The table below lists the electron affinity, ionisation energy, minimum direct gap and mean nearest-neighbour distance of 7 films with (100) faces, all calculated with PBEsol+D3 in SIESTA.

```
crystal        crystal structure    film  electron affinity (eV)  ionisation energy (eV)  minimum direct gap (eV)  mean nearest-neighbour distance (Å)
Zn2CdO3(100)              Cmc2_1  10.1 Å                   5.241                     6.3                      1.1                               1.9623
K2Zn6O7(100)            P4_2/mnm  10.8 Å                   3.937                     5.2                      1.2                               2.0146
Hg5TeSe4(100)              I-4m2   4.4 Å                   3.963                     5.3                      1.3                               2.6272
HgCdTe2(100)              Pmn2_1   9.2 Å                   3.652                     5.2                      1.5                               2.7670
MgF2(100)                 rutile  11.7 Å                   2.925                     9.2                      6.5                               1.9710
BaIF(100)                 P4/nmm  11.5 Å                   0.765                     4.9                      4.1                               2.8756
CaCdF4(100)                 Pmmn   7.8 Å                   2.952                     6.9                      3.9                               2.2703
```

As a rule, crystals with a larger electron affinity have a smaller minimum direct gap, though there are exceptions. Compare Hg5TeSe4(100) with K2Zn6O7(100). Although Hg5TeSe4(100) has the larger electron affinity of the two (3.963 eV and 3.937 eV), its minimum direct gap of 1.3 eV is larger than the 1.2 eV of K2Zn6O7(100). The largest minimum direct gap in this table is that of MgF2(100), 6.5 eV, while the smallest is that of Zn2CdO3(100), 1.1 eV.